Calculated minimum direct gap, electron affinity and mean nearest-neighbour distance of films with (010) faces that contain oxygen

The table below lists the minimum direct gap, electron affinity and mean nearest-neighbour distance of 11 films with (010) faces that contain oxygen, as they were calculated with PBE in CP2K.

| crystal | crystal structure | film | minimum direct gap (eV) | electron affinity (eV) | mean nearest-neighbour distance (Å) |
|---|---|---|---|---|---|
| HfTiO4(010) | P2_1/m | 3.6 Å | 3.979 | 4.2 | 1.871 |
| HfSnO4(010) | – | 10 Å, O at the surface | 1.220 | 5.9 | 2.024 |
| ZnCdSnO4(010) | – | 10 Å, Zn at the surface | 0.920 | 5.9 | 2.062 |
| YTaO4(010) | P2_1/c | 4.9 Å | 4.343 | 3.3 | 1.927 |
| Cd2SnO4(010) | – | 10 Å, Cd at the surface | 0.533 | 5.2 | 2.136 |
| CaTi2O5(010) | Pmmn | 11.8 Å | 3.176 | 3.9 | 1.890 |
| SnSiO4(010) | Cmmm | 6.4 Å | 1.351 | 6.4 | 1.866 |
| Ta2O5(010) | Pmmn | 6.5 Å | 2.966 | 3.6 | 1.927 |
| ZrHfO4(010) | – | 7 Å, O at the surface | 3.542 | 2.4 | 2.016 |
| PbCO3(010) | Pnma | 5.2 Å | 3.734 | 2.9 | 1.522 |
| TiO2(010) | Pnma | 3.7 Å | 3.374 | 4.5 | 1.827 |

Among the crystals of the table, YTaO4(010) had the largest minimum direct gap, at 4.343 eV, and Cd2SnO4(010) the smallest, at 0.533 eV. The electron affinity and the minimum direct gap largely ran against each other: a larger electron affinity usually came with a smaller minimum direct gap.

One exception was SnSiO4(010): its electron affinity was larger than that of Cd2SnO4(010) (6.4 eV against 5.2 eV), yet its minimum direct gap, 1.351 eV, was larger than the 0.533 eV of Cd2SnO4(010). Similarly, HfTiO4(010) showed a larger electron affinity than Ta2O5(010) (4.2 eV and 3.6 eV, respectively) and nevertheless a minimum direct gap that was larger (3.979 eV and 2.966 eV). Averaged over the 4 crystals that contain tin, the minimum direct gap came to 1.006 eV, against 3.588 eV for the remaining crystals.